Lattice parameter a and density of crystals with the rock-salt structure

The table below lists the lattice parameter a and density of 15 crystals with the rock-salt structure, all calculated with revPBE+D4 in VASP 6.6.1.

```
crystal  a (Å)  density (g/cm³)
NaCl      5.71             2.09
MgS       5.14             2.75
AlN       4.01             4.22
ZrB       4.86             5.89
InP       5.45             6.00
SnSe      5.96             6.21
EuS       5.78             6.34
CoO       4.22             6.60
InAs      5.66             6.95
GaN       4.20             7.51
BiTe      6.40             8.55
HfB       4.82            11.23
WGe       5.11            12.75
HfC       4.62            12.82
WC        4.34            15.86
```

Comparing the lattice parameter a with the density does not show a clear pattern for these crystals.